Exercise: transverse speed of sound, density and minimum optical phonon frequency for crystals that contain tin

The transverse speed of sound, density and minimum optical phonon frequency of 9 crystals that contain tin were calculated with PET-MAD-S 1.6. The program was UPET. The results are in the table.

```
crystal	structure	transverse speed of sound (km/s)	density (g/cm³)	min. optical phonon at Γ (cm⁻¹)
Ge2SnTe2Se	P-3m1	2.2	6.136	-91.93
In2SnF6	Fm-3m	1.3	4.728	-36.98
Cu3AuSn4	P-3m1	1.8	9.084	50.41
Ge3Sn2	Cm	2.3	5.450	52.12
CdSnAsP	I2_12_12_1	2.2	5.204	53.04
Sn2Te2SeS	Pm	1.4	5.645	59.03
Si2Ge3Sn	Cc	2.9	4.615	60.80
PdSnS	Pca2_1	2.5	7.251	83.05
Si6GeSn	R3m	3.7	3.382	99.81
```

As a rule, the transverse speed of sound is higher in the crystals whose minimum optical phonon frequency is higher. The rule is not strict. Compare Sn2Te2SeS and Ge2SnTe2Se. The minimum optical phonon frequency is higher for Sn2Te2SeS, 59.03 cm⁻¹ against −91.93 cm⁻¹. Still, the transverse speed of sound of Sn2Te2SeS is lower, 1.4 km/s against 2.2 km/s. Take the 4 crystals that contain germanium. Their transverse speed of sound is 2.8 km/s on average. The remaining crystals average 1.8 km/s.

Some entries in the table carry a minus sign. These are imaginary frequencies, written as negative numbers. We conclude that the structure is not stable in this form.